This table holds calculated values of mean nearest-neighbour distances for 16 crystals that contain tin. The calculations used PET-MAD-S 1.6 and were run in UPET. Mean atomic masses are taken from the formulas and do not depend on the calculations.

```
crystal            mean atomic mass (u)  mean nearest-neighbour distance (Å)
SnPb (F222)                      162.95                                 3.11
CdSnBiP (R3m)                    117.77                                 2.62
Sn2Te3Se (Pm)                    116.53                                 2.84
SnPbSeS (P4/mmm)                 109.24                                 3.00
Ni2AuSn (Cmcm)                   108.27                                 2.62
CuPd2Sn (P-6m2)                   98.77                                 2.61
Cd2Sn2Se3S (R3m)                  91.40                                 2.86
Ge2Sn (P-6m2)                     87.99                                 2.54
MgIn2SnAs4 (P1)                   84.04                                 2.61
Ge5Sn (C2/m)                      80.31                                 2.49
SiSn (Fmmm)                       73.40                                 2.52
ZrSnPb2O6 (Fm-3m)                 72.03                                 2.22
Si4GeSn3 (Pmm2)                   67.64                                 2.49
WSnO5 (Cm)                        54.65                                 1.90
SrSnO3 (Imma)                     50.87                                 2.15
GeSnO4 (P2_1/c)                   42.56                                 1.91
```

- In most pairs of crystals, the one with the larger mean nearest-neighbour distance also has the higher mean atomic mass.
- Cd2Sn2Se3S and CdSnBiP go against this tendency. Cd2Sn2Se3S has the larger mean nearest-neighbour distance (2.86 Å against 2.62 Å), yet its mean atomic mass, 91.40 u, is lower than that of CdSnBiP, 117.77 u.
- The mean nearest-neighbour distance is largest for SnPb at 3.11 Å and smallest for WSnO5 at 1.90 Å.